We report the volume per atom, minimum optical phonon frequency, bulk modulus and formation energy of 8 crystals that contain bismuth. All values were obtained from r2SCAN+D3(BJ) calculations performed with the unnamed code.

```
crystal        structure  volume per atom (Å³)  min. optical phonon at Γ (cm⁻¹)  bulk modulus (GPa)  formation energy (eV/atom)
Bi2Sb2S3            R-3m                  27.6                               27               35.46                      -0.339
LuBiS2O           P4/nmm                  20.7                               25               74.00                      -1.941
BiTeS2                C2                  30.0                               32               19.94                      -0.235
Bi4TeSe5              Cm                  30.4                               39               31.35                      -0.393
YBiS2O            P4/nmm                  21.2                               30               72.33                      -2.011
LiMgBi      half-Heusler                  22.3                              129               39.33                      -0.339
Ca3Ag3Bi2P           P-6                  23.5                               51               60.45                      -0.727
MgCuBi      half-Heusler                  20.9                              149               68.45                      -0.146
```

Of all entries, LuBiS2O shows the highest bulk modulus, 74.00 GPa, whereas the bulk modulus of BiTeS2, 19.94 GPa, is the lowest. A larger volume per atom is, for the most part, accompanied by a lower bulk modulus. This tendency is not without exceptions. Although Bi4TeSe5 has the larger volume per atom (30.4 Å³ against 30.0 Å³ for BiTeS2), its bulk modulus of 31.35 GPa is higher than that of BiTeS2, 19.94 GPa.